The table lists the formation energy and lattice parameter c of 10 crystals of space group R3. All values were calculated with rev-vdW-DF2 in VASP 6.6.1.

<table>
<tr><th>crystal</th><th>formation energy (eV/atom)</th><th>c (Å)</th></tr>
<tr><td>MgSi2GeO6</td><td>-2.469</td><td>18.05</td></tr>
<tr><td>MoSiSnO6</td><td>-2.016</td><td>13.85</td></tr>
<tr><td>Cr2Cl3F3</td><td>-1.899</td><td>15.37</td></tr>
<tr><td>LiTaAuCl6</td><td>-1.197</td><td>17.42</td></tr>
<tr><td>LiTaAuBr6</td><td>-0.992</td><td>18.37</td></tr>
<tr><td>CrRuCl6</td><td>-0.963</td><td>16.97</td></tr>
<tr><td>VFeBr6</td><td>-0.902</td><td>18.02</td></tr>
<tr><td>ZrTiPtSe6</td><td>-0.900</td><td>18.48</td></tr>
<tr><td>LiTaAuI6</td><td>-0.741</td><td>19.78</td></tr>
<tr><td>VP2S6</td><td>-0.481</td><td>18.50</td></tr>
</table>

At the two ends of the range of formation energy stood VP2S6 with -0.481 eV/atom and MgSi2GeO6 with -2.469 eV/atom. In most pairs of crystals, the one with the larger lattice parameter c also had the higher formation energy. MgSi2GeO6 and CrRuCl6 did not fit this. The lattice parameter c of MgSi2GeO6 was larger (18.05 Å against 16.97 Å), but its formation energy, -2.469 eV/atom, was lower than the -0.963 eV/atom of CrRuCl6. MgSi2GeO6 and VFeBr6 had nearly the same lattice parameter c (18.05 Å and 18.02 Å) but clearly different formation energies (-2.469 eV/atom and -0.902 eV/atom). The series LiTaAuCl6 -1.197 eV/atom, LiTaAuBr6 -0.992 eV/atom, LiTaAuI6 -0.741 eV/atom differed in only one element, taken from successive rows of one group, and its formation energy increased step by step.